Crystals that contain sulfur: calculated band gap, linear thermal expansion coefficient at 300 K and heat capacity at 300 K

Here are the band gap, linear thermal expansion coefficient at 300 K and heat capacity at 300 K I got for 6 crystals that contain sulfur. All values were calculated in VASP 6.6.1 with PBEsol.

| crystal | structure | band gap (eV) | linear thermal expansion at 300 K (×10⁻⁶/K) | isobaric heat capacity at 300 K (J/(K·mol of atoms)) |
|---|---|---|---|---|
| MgZn2Se2S | I-4m2 | 1.828 | 6 | 23.2 |
| HfS | WC type | 0.000 | 7 | 22.4 |
| Zn2TeS | P-4m2 | 0.891 | 8 | 23.6 |
| YPb3S4 | Pm-3m | 0.000 | 19 | 25.4 |
| K8SeS3 | Pm-3m | 2.264 | 27 | 25.0 |
| KCu4S3 | P4/mmm | 0.000 | 30 | 25.1 |

A close pair in heat capacity at 300 K was K8SeS3 and KCu4S3, at 25.0 J/(K·mol of atoms) and 25.1 J/(K·mol of atoms). Their band gap was not close at all: 2.264 eV and 0.000 eV. Across these crystals, knowing the heat capacity at 300 K told little about the band gap.